The table lists the elastic constant C12, elastic constant C13 and mean nearest-neighbour distance of 10 crystals of space group R3m that contain arsenic, calculated with PET-MAD-S 1.6 in UPET. The mean atomic mass is not a result of the calculations but follows directly from the chemical formula.

\begin{tabular}{lrrrr}
\hline
crystal & C12 (GPa) & mean atomic mass (u) & C13 (GPa) & mean nearest-neighbour distance (Å) \\
\hline
Al3In2SbAs4 & 39.77 & 73 & 32.5 & 2.507 \\
GaIn4Sb2As3 & 33.42 & 100 & 29.7 & 2.649 \\
Al2InBAs4 & 44.02 & 60 & 39.2 & 2.343 \\
Al3B2Sb3As2 & 37.95 & 62 & 37.6 & 2.367 \\
Ga4SbAs2P & 36.11 & 73 & 28.6 & 2.444 \\
Al3B2As2P3 & 47.36 & 35 & 43.2 & 2.183 \\
Al2GaIn2As5 & 39.55 & 73 & 32.9 & 2.489 \\
Mg2AsBr & 34.09 & 51 & 11.1 & 2.549 \\
Al5SbAs3P & 40.37 & 51 & 33.0 & 2.456 \\
NaAsBrN & 388.71 & 48 & 32.4 & 2.439 \\
\hline
\end{tabular}

Among these crystals, NaAsBrN has the highest elastic constant C12 (388.71 GPa) and GaIn4Sb2As3 the lowest elastic constant C12 (33.42 GPa). A larger mean nearest-neighbour distance is, for most entries, accompanied by a lower elastic constant C12.

One exception concerns Al3In2SbAs4 and Ga4SbAs2P. The mean nearest-neighbour distance is larger for Al3In2SbAs4 (2.507 Å) than for Ga4SbAs2P (2.444 Å), whereas the elastic constant C12 is higher for Al3In2SbAs4 (39.77 GPa) than for Ga4SbAs2P (36.11 GPa). The comparison of Al5SbAs3P with Al3B2Sb3As2 also departs from the trend. Although the mean nearest-neighbour distance of Al5SbAs3P is larger (2.456 Å compared with 2.367 Å), its elastic constant C12 of 40.37 GPa is higher than the 37.95 GPa found for Al3B2Sb3As2. A similar mean nearest-neighbour distance does not imply a similar elastic constant C12: Ga4SbAs2P and NaAsBrN agree closely in mean nearest-neighbour distance (2.444 Å and 2.439 Å), yet their elastic constants C12 are 36.11 GPa and 388.71 GPa.